Using LDA as implemented in GPAW 26.7.0, the band gap and density of 9 crystals of space group Imm2 were calculated. The results are shown below.

```
crystal	band gap (eV)	density (g/cm³)
TaNbBi2	0.000	13.2
TaNbSb2	0.000	10.7
AlNiCu	0.000	7.3
Ga4PN3	0.207	5.5
Ga5As4P	0.680	5.2
YScBN3	0.831	4.6
Al2GaAs3	1.321	4.3
BaSrLi2P2	0.956	3.7
Al2GaAsP2	1.321	3.5
```

- The 3 crystals that contain arsenic have a mean band gap of 1.107 eV, and the others one of 0.332 eV.
- Crystals with a larger band gap mostly have a lower density.
- Not every pair follows the pattern. For Al2GaAs3 and BaSrLi2P2, the band gaps are 1.321 eV and 0.956 eV, so Al2GaAs3 has the larger band gap, yet the densities are 4.3 g/cm³ and 3.7 g/cm³, and the density of Al2GaAs3 is the higher one.